# Films that contain zinc: ionisation energy and band gap

The table below lists 10 films that contain zinc with their ionisation energy and band gap, all calculated with HSE06@PBE in GPAW 26.7.0. All structures had first been relaxed with PBEsol, and the calculations were then done on those structures.

```
crystal           crystal structure    film  ionisation energy (eV)  band gap (eV)
LiZnN(110)             half-Heusler   6.9 Å                     3.8          1.536
SrZnNF(100)                  P4/nmm   7.3 Å                     5.4          2.103
ZnTe(10-10)                  P6_3mc  11.1 Å                     5.6          2.172
Zn2CdSe3(10-10)              P6_3mc   7.1 Å                     6.2          2.406
Zn2CdHgS4(11-20)               P3m1   9.8 Å                     6.5          2.556
ZnSe(110)               zinc blende  10.0 Å                     6.3          2.806
MgZnO2(010)                  Pmc2_1  11.2 Å                     6.7          3.498
Zn2PI(11-20)                    R3m   4.0 Å                     6.4          3.505
MgZn2CdS4(11-20)               P3m1   5.9 Å                     6.9          3.619
Zn2Te3O8(001)                  C2/c   5.8 Å                     7.1          4.880
```

- The ionisation energy ranges from 3.8 eV for LiZnN(110) up to 7.1 eV for Zn2Te3O8(001).
- There is a general tendency for the ionisation energy to be higher in crystals whose band gap is larger.
- Compare ZnSe(110) with Zn2CdHgS4(11-20). Although the band gap of ZnSe(110) (2.806 eV) is larger than that of Zn2CdHgS4(11-20) (2.556 eV), the ionisation energy of ZnSe(110) (6.3 eV) is lower than that of Zn2CdHgS4(11-20) (6.5 eV).